### The Debye temperature and maximum zone-centre phonon frequency without LO shift of crystals of three elements

The following table holds the Debye temperature and maximum zone-centre phonon frequency without LO shift of 13 crystals of three elements. Each value was obtained from a PET-MAD-S 1.6 calculation in UPET.

| crystal | elastic Debye temperature (K) | max. phonon at Γ, no LO shift (cm⁻¹) |
|---|---|---|
| CdPbSe2 (Pmn2_1) | 134.0 | 181.3 |
| Hg3SeS2 (I-4m2) | 143.7 | 239.3 |
| ZnHg4Se5 (R3m) | 157.0 | 215.9 |
| Pb2SeS (C2/m) | 195.2 | 201.9 |
| HfTiTe4 (Pc) | 204.4 | 216.1 |
| Sc3GaP4 (Cm) | 269.5 | 356.8 |
| Ta2NbW5 (I4/mmm) | 288.3 | 217.1 |
| LiHfGe (I4/mmm) | 343.7 | 428.4 |
| HfSiGe (Fdd2) | 385.8 | 315.5 |
| AlIr2W (P4/mmm) | 399.6 | 345.0 |
| Nb2GeSe (Imm2) | 422.6 | 297.3 |
| ScBP2 (C2/m) | 607.4 | 772.7 |
| Sc4InN5 (R-3m) | 761.0 | 668.0 |

On the whole, the crystals with the higher maximum zone-centre phonon frequency without LO shift are also those with the higher Debye temperature. The tendency does not hold for Sc3GaP4 and Nb2GeSe. Although the maximum zone-centre phonon frequency without LO shift is higher for Sc3GaP4, at 356.8 cm⁻¹ compared with 297.3 cm⁻¹, its Debye temperature of 269.5 K is lower than the 422.6 K of Nb2GeSe. The tendency also fails for Hg3SeS2 and Pb2SeS. The maximum zone-centre phonon frequency without LO shift is higher for Hg3SeS2 (239.3 cm⁻¹) than for Pb2SeS (201.9 cm⁻¹). The Debye temperature, by contrast, is lower for Hg3SeS2 (143.7 K) than for Pb2SeS (195.2 K).